Calculations with PBE in VASP 6.6.1 give the density and volume per atom of 9 crystals that contain sulfur, collected in the table. Unlike the other columns, the mean atomic mass comes directly from the formula, not from the calculations.

```
crystal     structure  density (g/cm³)  mean atomic mass (u)  volume per atom (Å³)
Dy3GaS2         P-6m2            7.499                   104                  22.9
Sb2S           P4/mmm            5.639                    92                  27.1
ZnCd3Se2S2       Fmm2            4.930                    78                  26.3
Mg3Cd2S5       I4/mmm            3.973                    46                  19.1
Dy3GaS2          Cmmm            3.968                   104                  43.3
MgS2I3         P4/mmm            3.891                    78                  33.4
Be3S5           Pm-3m            2.849                    23                  13.7
Al3S4I             Pm            2.669                    42                  26.1
Mg2ZnS3        P4/mmm            2.607                    35                  22.3
```

The volume per atom spans from 13.7 Å³ for Be3S5 to 43.3 Å³ for Dy3GaS2 (Cmmm). Crystals with a larger volume per atom tend to have a higher mean atomic mass as well. The trend does not hold for MgS2I3 and Dy3GaS2 (P-6m2). Although the volume per atom of MgS2I3 is larger (33.4 Å³ versus 22.9 Å³), its mean atomic mass, 78 u, is lower than that of Dy3GaS2 (P-6m2), 104 u.